# Computed density of states near the Fermi level and maximum zone-centre phonon frequency without LO shift of selected crystals that contain silicon

The density of states near the Fermi level and maximum zone-centre phonon frequency without LO shift in this table were calculated for 19 crystals that contain silicon with PBE. The calculations were run in VASP 6.6.1.

\begin{tabular}{lrrr}
\hline
crystal & structure & DOS within 0.2 eV of the Fermi level (states/eV per atom) & max. phonon at Γ, no LO shift (cm⁻¹) \\
\hline
NiSi & P2\_13 & 0.342 & 366.9 \\
TiSi & rock salt & 0.303 & 394.6 \\
PdPtSi & P-62m & 0.190 & 370.9 \\
Si3C & P-4m2 & 0.123 & 611.5 \\
HfSi & Pnma & 0.223 & 394.3 \\
Al2Si & CdI2 type & 0.399 & 286.7 \\
MgSi2 & CdI2 type & 0.198 & 431.5 \\
ZrCuSi2 & P4/nmm & 0.409 & 349.5 \\
ZrTiSi2 & Pmn2\_1 & 0.309 & 418.6 \\
PdSi & P4/nmm & 0.253 & 341.8 \\
MnSi & CsCl type & 0.990 & 340.4 \\
SrIn2Si2 & I4/mmm & 0.449 & 368.0 \\
CrSi2 & fluorite & 0.668 & 315.4 \\
CoRe2Si & F-43m & 0.630 & 255.0 \\
Ni2RuSi6 & P-3m1 & 0.255 & 379.4 \\
Si2GeSnC2 & P3m1 & 0.126 & 748.3 \\
SiSn & P-3m1 & 0.288 & 367.6 \\
Pd2Si & I4/mmm & 0.425 & 311.0 \\
NbSi2 & I4/mmm & 0.314 & 323.0 \\
\hline
\end{tabular}

In general, the maximum zone-centre phonon frequency without LO shift tends to be lower where the density of states near the Fermi level is higher, though not in every case. For SrIn2Si2 (density of states near the Fermi level 0.449 states/eV per atom, maximum zone-centre phonon frequency without LO shift 368.0 cm⁻¹) and NbSi2 (density of states near the Fermi level 0.314 states/eV per atom, maximum zone-centre phonon frequency without LO shift 323.0 cm⁻¹), the tendency fails: the higher density of states near the Fermi level belongs to SrIn2Si2, yet its maximum zone-centre phonon frequency without LO shift is higher. The maximum zone-centre phonon frequency without LO shift is highest for Si2GeSnC2 and lowest for CoRe2Si, with values of 748.3 cm⁻¹ and 255.0 cm⁻¹.